For 7 crystals of space group Pm-3m that contain nitrogen, the maximum zone-centre phonon frequency without LO shift and lattice parameter a given below were calculated with PBEsol in VASP.

<table>
<tr><th>crystal</th><th>max. phonon at Γ, no LO shift (cm⁻¹)</th><th>a (Å)</th></tr>
<tr><td>Pb3PN</td><td>104.88</td><td>4.9016</td></tr>
<tr><td>Hf3VN4</td><td>559.74</td><td>4.4250</td></tr>
<tr><td>V4N</td><td>731.36</td><td>3.8870</td></tr>
<tr><td>Sc3InN4</td><td>531.52</td><td>4.5240</td></tr>
<tr><td>Zn3SbN</td><td>337.30</td><td>4.2342</td></tr>
<tr><td>Y3InN</td><td>419.26</td><td>4.7598</td></tr>
<tr><td>La3ScN</td><td>258.01</td><td>5.0878</td></tr>
</table>

Ordered by lattice parameter a, the crystals fall roughly into the reverse order of maximum zone-centre phonon frequency without LO shift. Sc3InN4 is an exception: its lattice parameter a is larger than that of Zn3SbN (4.5240 Å against 4.2342 Å), yet its maximum zone-centre phonon frequency without LO shift is higher (531.52 cm⁻¹ against 337.30 cm⁻¹). At the top of the maximum zone-centre phonon frequency without LO shift scale stands V4N with 731.36 cm⁻¹, at the bottom Pb3PN with 104.88 cm⁻¹.